## Calculated change in volume per atom and distance to the site's neighbours of molybdenum-doped crystals

I used the unnamed code with r2SCAN to calculate the change in volume per atom and distance to the site's neighbours for 17 molybdenum-doped crystals. The table gives the values I obtained.

| crystal | crystal structure | defect | change in volume (%) | mean distance to neighbours (Å) |
|---|---|---|---|---|
| ZrRuAs | P-62m | Mo-doped, cell of 27 atoms | −1.15 | 3.0164 |
| V3Sn | Pm-3n | Mo-doped, cell of 32 atoms | 0.40 | 2.8781 |
| NbIr | P4/mmm | Mo-doped, cell of 32 atoms | −0.32 | 2.7690 |
| V7Co | Im-3m | Mo-doped, cell of 32 atoms | 0.59 | 2.5612 |
| Co2PdSi6 | P-3m1 | Mo-doped, cell of 36 atoms | 0.53 | 2.5302 |
| Mn2CoNi9 | P4/mmm | Mo-doped, cell of 48 atoms | 0.62 | 2.5177 |
| NbCr2 | cubic Laves | Mo-doped, cell of 24 atoms | 1.54 | 2.5173 |
| MnNi3 | Cu3Au type | Mo-doped, cell of 32 atoms | 0.69 | 2.5125 |
| NbB2 | P6/mmm | Mo-doped, cell of 24 atoms | −0.74 | 2.4307 |
| Ta2VB6 | R-3m | Mo-doped, cell of 36 atoms | 0.75 | 2.4253 |
| AlP | zinc blende | Mo-doped, cell of 54 atoms | 0.20 | 2.4069 |
| VB2 | P6/mmm | Mo-doped, cell of 24 atoms | 1.72 | 2.3310 |
| TiTaNbC3 | P3m1 | Mo-doped, cell of 24 atoms | −0.66 | 2.2138 |
| TaNb4N5 | P-6m2 | Mo-doped, cell of 40 atoms | −0.36 | 2.2100 |
| ZrTi4N5 | C2/m | Mo-doped, cell of 30 atoms | 0.30 | 2.2087 |
| Mg3Nb6O11 | P-3m1 | Mo-doped, cell of 40 atoms | −0.46 | 2.1355 |
| VO2 | P4_2/mnm | Mo-doped, cell of 24 atoms | 2.84 | 1.9261 |

The distance to the site's neighbours and the change in volume per atom do not seem to be related in any clear way here. The 5 crystals that contain vanadium have a mean change in volume per atom of 1.26 %, while the others have a mean of 0.02 %.